### Crystals that contain titanium: Fermi velocity and mean nearest-neighbour distance

This record gives calculated Fermi velocity and mean nearest-neighbour distance for 12 crystals that contain titanium. The calculations were run in the unnamed plane-wave code with r2SCAN+SOC. The mean atomic mass listed was obtained from the formula of each crystal.

\begin{tabular}{lrrr}
\hline
crystal & mean Fermi velocity (×10⁵ m/s) & mean atomic mass (u) & mean nearest-neighbour distance (Å) \\
\hline
TiIrRuW (P4mm) & 2.91 & 131.2 & 2.5730 \\
TiCuPtW (P4mm) & 2.23 & 122.6 & 2.6434 \\
TiCuIrW (P4mm) & 2.64 & 121.9 & 2.6135 \\
TiTaCu2 (Heusler) & 2.04 & 89.0 & 2.6612 \\
TiZnAg2 (Heusler) & 4.36 & 82.2 & 2.7529 \\
TiWC (P3m1) & 2.27 & 81.2 & 2.1153 \\
TiAg (P4/nmm) & 4.54 & 77.9 & 2.8439 \\
TiPd (Pmma) & 3.21 & 77.1 & 2.7225 \\
Ti2CuMo (P4/mmm) & 3.34 & 63.8 & 2.6883 \\
Ti2NiMo (P4/mmm) & 3.11 & 62.6 & 2.6618 \\
TiGa2 (I4/mmm) & 4.86 & 62.4 & 2.7576 \\
TiNbC (P3m1) & 2.71 & 50.9 & 2.1525 \\
\hline
\end{tabular}

As a rule, where the Fermi velocity was higher, the mean nearest-neighbour distance was larger too. The trend did not hold for TiNbC compared with TiTaCu2. Although TiNbC had the higher Fermi velocity (2.71 ×10⁵ m/s versus 2.04 ×10⁵ m/s), its mean nearest-neighbour distance (2.1525 Å) was smaller than that of TiTaCu2 (2.6612 Å). The tendency likewise did not hold for TiIrRuW and TiCuPtW. The Fermi velocity of TiIrRuW was higher at 2.91 ×10⁵ m/s, compared with 2.23 ×10⁵ m/s for TiCuPtW, while its mean nearest-neighbour distance was smaller, at 2.5730 Å compared with 2.6434 Å. The mean nearest-neighbour distance was largest for TiAg (2.8439 Å) and smallest for TiWC (2.1153 Å).